Below are the band gap, density, mean nearest-neighbour distance and effective electron mass of 11 crystals of space group Amm2. None of these numbers comes from experiment. They were all calculated in VASP at the PBEsol level.

```
crystal,band gap (eV),density (g/cm³),mean nearest-neighbour distance (Å),electron mass (mₑ)
BaZr2SnO6,3.05,6.084,2.13,0.66
Cd2SeSO8,2.19,4.658,1.68,0.40
ScGaB2N4,1.89,4.460,1.72,0.58
PbTiO3,1.86,8.151,1.99,0.81
SnPbSb2Cl2O4,1.56,6.495,2.38,0.33
KYSn2O6,1.41,5.773,2.13,0.22
TlSbF8,1.39,5.759,1.99,0.37
Al3InP4,1.27,3.072,2.38,0.33
In2BrCl,0.65,4.942,2.90,0.20
Al8Sb6AsP,0.64,4.014,2.54,0.18
Cs2CdSnBr5Cl,0.47,4.436,2.95,0.28
```

There is a trend here. As the band gap goes up, the effective electron mass tends to go up too. Expect some exceptions. The trend does not hold for every pair. Compare Cd2SeSO8 with PbTiO3. The band gap of Cd2SeSO8 is 2.19 eV, that of PbTiO3 is 1.86 eV. But the effective electron mass of Cd2SeSO8 is smaller, at 0.40 mₑ against 0.81 mₑ. Now group the crystals. Take the 5 that contain oxygen. Their band gap averages 2.01 eV. For the rest, the average is 1.05 eV.